Arsenic vacancies in crystals that contain arsenic compared by defect formation energy, outward shift of the neighbours and maximum shift of a host atom

For 8 arsenic vacancies in crystals that contain arsenic we calculated the defect formation energy, outward shift of the neighbours and maximum shift of a host atom with PET-MAD-S 1.6, running UPET 0.3.1, and the results are summarised below.

| crystal | crystal structure | defect | defect formation energy (eV) | mean outward shift of neighbours (Å) | max. shift of a host atom (Å) |
|---|---|---|---|---|---|
| Sr2AsF | P4/mmm | As vacancy, −3% biaxial strain in the (001) plane, cell of 31 atoms | 4.81 | 0.0 | 0.06 |
| Nb2AsP | Cm | As vacancy (site 2 of 3), cell of 35 atoms | 3.79 | 0.0 | 0.07 |
| TaAs2 | C2/m | As vacancy (5-fold site), cell of 35 atoms | 2.87 | 0.1 | 0.19 |
| BaRh2As2 | I4/mmm | As vacancy, cell of 24 atoms | 2.53 | 0.0 | 0.07 |
| ZrAs2 | Pnma | As vacancy (7-fold site), cell of 23 atoms | 2.33 | 0.0 | 0.16 |
| NiAs2 | Pa-3 | As vacancy, cell of 23 atoms | 2.14 | 0.1 | 0.09 |
| NaCuAs | P6_3/mmc | As vacancy, cell of 23 atoms | 1.94 | 0.3 | 0.30 |
| As2S3 | – | As vacancy (site 3 of 4), sheet, cell of 19 atoms | 1.21 | -0.6 | 1.72 |

The As vacancy in Sr2AsF has the highest defect formation energy in the table (4.81 eV), and the As vacancy in As2S3 the lowest defect formation energy (1.21 eV). On the whole, the maximum shift of a host atom is smaller where the defect formation energy is higher. Compare the As vacancy in TaAs2 and the As vacancy in NiAs2: 2.87 eV against 2.14 eV for the defect formation energy, but 0.19 Å against 0.09 Å for the maximum shift of a host atom, so the maximum shift of a host atom of the As vacancy in TaAs2 is larger despite its higher defect formation energy.